Listed are 9 point defects in crystals that contain tungsten together with their maximum shift of a host atom and outward shift of the neighbours. The numbers come from calculations with PET-OMat-S+D3(BJ), run in UPET 0.3.1.

```
crystal    crystal structure                                              defect  max. shift of a host atom (Å)  mean outward shift of neighbours (Å)
WSeS                   P-6m2  W vacancy (next to 3 S and 3 Se), cell of 35 atoms                           0.15                                -0.037
Sr2MgWO6                I4/m                        Mg vacancy, cell of 39 atoms                           0.13                                 0.069
WMo3Se2S6              P-6m2    S-on-Mo antisite (site 2 of 2), cell of 36 atoms                           0.09                                 0.060
WMoSe4                 P-3m1          Se vacancy (site 2 of 4), cell of 35 atoms                           0.07                                -0.062
WMoSeS3                 P3m1           S vacancy (site 2 of 3), cell of 23 atoms                           0.06                                -0.013
WSe2                P6_3/mmc                         W vacancy, cell of 23 atoms                           0.05                                -0.044
CrWSe2S2                P3m1           S vacancy (next to 3 W), cell of 23 atoms                           0.05                                -0.039
WMoS4                    R3m                        Mo vacancy, cell of 23 atoms                           0.04                                -0.031
WMo2S6                    Cm          Mo vacancy (site 2 of 2), cell of 26 atoms                           0.04                                -0.011
```

A mean maximum shift of a host atom of 0.06 Å is found for the 5 crystals that contain molybdenum, against 0.10 Å for the remaining ones. Knowing the maximum shift of a host atom of a crystal here tells you little about its outward shift of the neighbours, because the two do not track each other in any clear way.